Calculated values of volume per atom and density of states near the Fermi level across crystals of three elements

For 10 crystals of three elements, we calculated the volume per atom and density of states near the Fermi level with SCAN, using VASP 6.6.1, and the results are collected in the table below. The mean atomic mass listed here is fixed by the formula and is therefore not an outcome of the calculations.

| crystal | structure | volume per atom (Å³) | mean atomic mass (u) | DOS within 0.2 eV of the Fermi level (states/eV per atom) |
|---|---|---|---|---|
| TiBiO3 | cubic perovskite | 12.18 | 61 | 0.46 |
| TaVC | P-3m1 | 12.24 | 81 | 0.34 |
| WGeC2 | P-4m2 | 12.85 | 70 | 0.46 |
| InAg5Sn2 | Pmm2 | 19.73 | 111 | 0.25 |
| TiAlPt2 | P4/mmm | 14.30 | 116 | 0.61 |
| AlFe2Si | Heusler | 10.60 | 42 | 0.66 |
| Zr6TiTe2 | P-62m | 21.88 | 94 | 0.81 |
| CuScO2 | P4/mmm | 10.39 | 35 | 0.29 |
| TiTaAl6 | Cmmm | 15.55 | 49 | 0.28 |
| SrGa2Pt3 | P6/mmm | 17.76 | 135 | 0.26 |

Of all the entries, Zr6TiTe2 reaches the largest volume per atom, 21.88 Å³, whereas CuScO2 shows the smallest, 10.39 Å³. In general, the mean atomic mass is higher where the volume per atom is larger, although the trend is not strict. An exception is TiTaAl6: its volume per atom is larger than that of TaVC (15.55 Å³ against 12.24 Å³), yet its mean atomic mass is lower (49 u against 81 u).